For 13 crystals of space group C2/c that contain oxygen we calculated the densities with SevenNet-l3i5 in SevenNet, and the table collects those values. The mean atomic mass is set by the formula alone, and the calculations don't enter into it.

```
crystal    density (g/cm³)  mean atomic mass (u)
LuTaO4                 9.7                 69.99
ScAuO3                 7.2                 57.98
GdNbO4                 6.6                 52.36
LiSbO2                 5.3                 40.17
CaSn2O5                5.1                 44.69
ZnGeO3                 4.9                 37.20
LuAlSi2O7              4.9                 33.65
YMn2O4                 4.6                 37.54
SbPO5                  4.3                 33.25
ScAlO3                 4.1                 23.99
Li2ZrO3                4.0                 25.52
CaSi2O5                3.5                 22.03
MgH2SO5                2.5                 15.38
```

For density, the two ends are LuTaO4 at 9.7 g/cm³ and MgH2SO5 at 2.5 g/cm³. Now compare mean atomic mass with density: crystals with a higher mean atomic mass mostly have a higher density too. Against the trend, YMn2O4 has a higher mean atomic mass than LuAlSi2O7, 37.54 u against 33.65 u, and a density that is lower, 4.6 g/cm³ against 4.9 g/cm³. So YMn2O4 has heavier atoms than LuAlSi2O7 and is still less dense. Density is the mean atomic mass divided by the volume per atom, and the volume per atom of YMn2O4, 13.475 Å³, is well above the 11.459 Å³ of LuAlSi2O7. That explains it.